Results for crystals that contain indium: densities of states near the Fermi level

The densities of states near the Fermi level of 10 crystals that contain indium were computed at the WC level with GPAW 26.7.0. The table below collects the results. The geometries had been relaxed with a different method, PBEsol, prior to these calculations. The mean atomic mass followed from the formula and was not part of the calculated results.

```
crystal       structure  DOS within 0.2 eV of the Fermi level (states/eV per atom)  mean atomic mass (u)
InNi2Sb            P2_1                                                       0.50                  88.5
Ti3InN4           Pm-3m                                                       0.46                  39.3
In3Au            I4/mmm                                                       0.45                 135.4
In2Au3Pd2Sb3       P2/m                                                       0.41                 139.9
InNi2CuBi          P3m1                                                       0.36                 100.9
InNi2AgBi          P3m1                                                       0.36                 109.8
InAuO            P4/mmm                                                       0.34                 109.3
AlIn2As2N          P3m1                                                       0.12                  70.1
GaInBi2            P3m1                                                       0.09                 150.6
AlInSbP            P3m1                                                       0.08                  73.6
```

The highest density of states near the Fermi level was found for InNi2Sb, at 0.50 states/eV per atom. The lowest density of states near the Fermi level belonged to AlInSbP, at 0.08 states/eV per atom. No clear relation between mean atomic mass and density of states near the Fermi level was seen in this table.